# Point defects in crystals that contain silicon and their calculated defect formation energy, outward shift of the neighbours and maximum shift of a host atom

This table reports calculated defect formation energy, outward shift of the neighbours and maximum shift of a host atom for 9 point defects in crystals that contain silicon. The calculations used PET-MAD-S 1.6 in UPET.

```
crystal     crystal structure                                                defect  defect formation energy (eV)  mean outward shift of neighbours (Å)  max. shift of a host atom (Å)
SiGe                       Cm            Si vacancy (site 6 of 6), cell of 35 atoms                          3.66                                 -0.26                            0.4
Al7Si                  P4/mmm                   Al-on-Si antisite, cell of 32 atoms                         -0.71                                  0.01                            0.0
Co3Ni2Si10               R-3m            Si vacancy (site 1 of 5), cell of 44 atoms                          2.29                                 -0.12                            0.1
HfTiSi4                  Amm2     Ti-on-Si antisite (site 4 of 4), cell of 30 atoms                          1.16                                  0.06                            0.1
SiGe2                    P3m1     Ge-on-Si antisite (site 2 of 4), cell of 36 atoms                         -0.03                                  0.04                            0.0
Si3Ge                    Cmcm                   Si-on-Ge antisite, cell of 32 atoms                          0.01                                 -0.04                            0.0
Si3Sn                    Cmcm  Si vacancy (next to 2 Si and 2 Sn), cell of 31 atoms                          2.36                                 -0.29                            0.4
CaPd2Si2               I4/mmm                          Si vacancy, cell of 24 atoms                          1.91                                  0.12                            0.2
Si3Ge2C                 I-4m2                    C-on-Ge antisite, cell of 30 atoms                          0.11                                 -0.35                            0.4
```

Among the entries, the highest defect formation energy belongs to the Si vacancy in SiGe, at 3.66 eV, and the lowest to the Al-on-Si antisite in Al7Si, at -0.71 eV. For the majority of entries, a larger maximum shift of a host atom is accompanied by a higher defect formation energy. The C-on-Ge antisite in Si3Ge2C and the Si vacancy in Co3Ni2Si10 depart from this tendency. The C-on-Ge antisite in Si3Ge2C has the larger maximum shift of a host atom (0.4 Å against 0.1 Å), yet its defect formation energy (0.11 eV) is lower than that of the Si vacancy in Co3Ni2Si10 (2.29 eV).

Only neutral defects are treated, and their energies are referenced to the pure elements, with which atoms are exchanged.